Table of distance to the site's neighbours, maximum atomic spin moment and gap between filled and empty levels for point defects in crystals that contain oxygen

For 11 point defects in crystals that contain oxygen, the table gives the distance to the site's neighbours, maximum atomic spin moment and gap between filled and empty levels as calculated with r2SCAN+rVV10 in the unnamed code.

```
crystal   crystal structure                      defect  mean distance to neighbours (Å)  max. spin moment of an atom (μB)  gap between filled and empty levels (eV)
MnSnO3                  R-3  Nb-doped, cell of 40 atoms                           2.0602                              4.16                                       0.0
AlWO4                  C2/m  Br-doped, cell of 36 atoms                           2.3496                              0.18                                       0.1
LaGaO3                 R-3c  Pb-doped, cell of 40 atoms                           2.2250                              0.21                                       0.3
BaNiO2                 Cmcm                      25% Al                           1.8492                              0.50                                       0.0
MgAl2O4                Cmcm  Cd-doped, cell of 70 atoms                           2.1456                              0.28                                       0.4
LiNbO3                  R-3  Hg-doped, cell of 40 atoms                           2.4296                              0.21                                       0.2
MgVO3                  Cmcm  Bi-doped, cell of 40 atoms                           2.0932                              0.81                                       0.7
NiO               rock salt   C-doped, cell of 32 atoms                           1.9997                              1.69                                       0.0
Y2Si2O7              P2_1/m   B-doped, cell of 44 atoms                           1.4738                              0.38                                       1.0
In2Si2O7               C2/m  Ge-doped, cell of 33 atoms                           2.1063                              0.27                                       0.4
Al4CO4               Cmc2_1                    3.12% Pb                           2.2540                              0.31                                       1.1
```

A larger maximum atomic spin moment mostly goes with a smaller distance to the site's neighbours in this table. The tendency does not hold for Nb-doped MnSnO3 and B-doped Y2Si2O7: Nb-doped MnSnO3 has the larger maximum atomic spin moment, 4.16 μB against 0.38 μB, but a larger distance to the site's neighbours, 2.0602 Å against 1.4738 Å. At the top of the range of maximum atomic spin moment is Nb-doped MnSnO3 with 4.16 μB. At the bottom is Br-doped AlWO4 with 0.18 μB.